For 6 rubidium interstitials, the defect formation energy and maximum gap near the Fermi level were computed with PBEsol using VASP, and the results are collected in the following table.

| crystal | crystal structure | defect | defect formation energy (eV) | max. gap near the Fermi level (eV) |
|---|---|---|---|---|
| Rb4VGaF12 | P-3m1 | Rb interstitial, cell of 37 atoms | -2.5 | 1.153 |
| RbMg2AsSe | I-4m2 | Rb interstitial, −1% biaxial strain in the (001) plane, cell of 26 atoms | -0.3 | 0.493 |
| RbAu | CsCl type | Rb interstitial, cell of 33 atoms | 0.1 | 0.370 |
| Rb4TiSe4 | P-43m | Rb interstitial, cell of 37 atoms | 0.9 | 2.227 |
| Rb2Ca2SbAs | P4mm | Rb interstitial, +1.5% biaxial strain in the (001) plane, cell of 25 atoms | 1.2 | 1.360 |
| Cs3Rb3IBr2Cl3 | Cmm2 | Rb interstitial, cell of 37 atoms | 3.0 | 4.038 |

In general, the maximum gap near the Fermi level is larger where the defect formation energy is higher. A counterexample is the Rb interstitial in RbAu, whose defect formation energy (0.1 eV) is higher than that of the Rb interstitial in Rb4VGaF12 (-2.5 eV) but whose maximum gap near the Fermi level (0.370 eV) is smaller than the value for the Rb interstitial in Rb4VGaF12 (1.153 eV). Of the crystals listed, the Rb interstitial in Cs3Rb3IBr2Cl3 has the largest maximum gap near the Fermi level, 4.038 eV, and the Rb interstitial in RbAu has the smallest maximum gap near the Fermi level, 0.370 eV.